Calculated Fermi velocity and degree of spin polarisation near the Fermi level of crystals of three elements

Here we give the Fermi velocity and degree of spin polarisation near the Fermi level of 8 crystals of three elements. The values come from RPBE calculations in Quantum ESPRESSO 7.5. Before these calculations, all structures had been relaxed with PBEsol.

| crystal | structure | mean Fermi velocity (×10⁵ m/s) | degree of spin polarisation (%) |
|---|---|---|---|
| NaVSe2 | R-3m | 0.9 | 100.0 |
| Ni2PdPt | Pmmm | 2.6 | 64.2 |
| NaVS2 | R-3m | 0.8 | 100.0 |
| NbVC2 | P-6m2 | 3.0 | 4.8 |
| GaCuO2 | P3m1 | 1.4 | 24.3 |
| FeCoPd | P3m1 | 2.4 | 74.2 |
| Fe2PdPt | Pmmm | 4.5 | 47.9 |
| FeCoPt | Imm2 | 2.9 | 68.3 |

In most cases, a crystal with a higher Fermi velocity has a lower degree of spin polarisation near the Fermi level. This is a tendency, not a law. Compare FeCoPt and GaCuO2: Fermi velocity 2.9 ×10⁵ m/s and 1.4 ×10⁵ m/s, degree of spin polarisation near the Fermi level 68.3 % and 24.3 %. Here the crystal with the higher Fermi velocity has the higher degree of spin polarisation near the Fermi level, against the trend.